### Volume per atom, minimum optical phonon frequency and isotopically pure lattice thermal conductivity at 300 K across crystals of space group P3m1

We look at 7 crystals of space group P3m1. Their volume per atom, minimum optical phonon frequency and isotopically pure lattice thermal conductivity at 300 K were calculated with r2SCAN. The code was the unnamed code.

| crystal | volume per atom (Å³) | min. optical phonon at Γ (cm⁻¹) | lattice thermal conductivity at 300 K, single isotopes (W/(m K)) |
|---|---|---|---|
| ZnCd2Te3 | 32.97 | 27.3 | 4.6 |
| AlIn2SbP2 | 26.89 | 47.5 | 34.8 |
| Cd6SeS5 | 25.95 | 23.7 | 7.8 |
| Al2Ga4Sb3As3 | 25.80 | 33.3 | 24.5 |
| Al2GaSbAs2 | 24.98 | 53.1 | 30.1 |
| Ga3SbP2 | 22.96 | 53.3 | 25.8 |
| Mg2ZnCdO4 | 12.86 | 55.9 | 22.0 |

The largest volume per atom in the table belongs to ZnCd2Te3. The smallest belongs to Mg2ZnCdO4. Sort the crystals by volume per atom. The minimum optical phonon frequency then mostly falls along the list. So a larger volume per atom tends to go with a lower minimum optical phonon frequency. Compare ZnCd2Te3 with Cd6SeS5. ZnCd2Te3 has the larger volume per atom: 32.97 Å³ against 25.95 Å³. Its minimum optical phonon frequency is higher, though: 27.3 cm⁻¹ against 23.7 cm⁻¹.